### A survey of crystals that contain iron: computed elastic constant C44, elastic constant C13 and density

Gathered in the table are 7 crystals that contain iron, together with their elastic constant C44, elastic constant C13 and density as calculated with SevenNet using SevenNet-l3i5.

| crystal | structure | C44 (GPa) | C13 (GPa) | density (g/cm³) |
|---|---|---|---|---|
| Fe3NiPtIr | P4mm | 109.79 | 126.8 | 12.804 |
| Ba2NbFeO6 | P4/mmm | 85.24 | 89.0 | 6.158 |
| AlFe3O6 | R3 | 85.22 | 56.1 | 4.793 |
| GaFe6Sn | P-6m2 | 40.76 | 87.8 | 8.299 |
| Sr2Fe2O5 | P4/mmm | 38.50 | 69.3 | 5.096 |
| FeCoNi6 | R-3m | 38.06 | 90.9 | 8.920 |
| La2MnFeSi2 | P-4m2 | 17.90 | 45.0 | 6.207 |

The highest elastic constant C13 in the set belongs to Fe3NiPtIr (126.8 GPa), and the lowest to La2MnFeSi2 (45.0 GPa). Taken together, the entries show the elastic constant C13 growing with the density in most cases, so that a higher density mostly goes with a higher elastic constant C13. A counterexample is provided by La2MnFeSi2, whose density is higher than that of Sr2Fe2O5 (6.207 g/cm³ against 5.096 g/cm³) while its elastic constant C13 is lower (45.0 GPa against 69.3 GPa). The comparison of Ba2NbFeO6 and La2MnFeSi2 is instructive: their densities, 6.158 g/cm³ and 6.207 g/cm³, nearly coincide, yet their elastic constants C13 of 89.0 GPa and 45.0 GPa are clearly apart.